We ran MACE-MPA-0 calculations in MACE on 6 crystals of the WC type and collected their lattice parameter c and formation energy in the table below.

<table>
<tr><th>crystal</th><th>c (Å)</th><th>formation energy (eV/atom)</th></tr>
<tr><td>CoAg</td><td>4.598</td><td>0.45</td></tr>
<tr><td>IrRu</td><td>4.360</td><td>-0.03</td></tr>
<tr><td>CuPt</td><td>4.346</td><td>-0.14</td></tr>
<tr><td>NiPt</td><td>4.265</td><td>-0.01</td></tr>
<tr><td>TaS</td><td>3.318</td><td>-0.76</td></tr>
<tr><td>NbC</td><td>2.908</td><td>-0.20</td></tr>
</table>

On the whole, the formation energy goes up as the lattice parameter c goes up. Expect some exceptions. An exception to watch for is IrRu. Its lattice parameter c of 4.360 Å is above the 4.265 Å of NiPt, and still its formation energy (-0.03 eV/atom) is lower than that of NiPt (-0.01 eV/atom).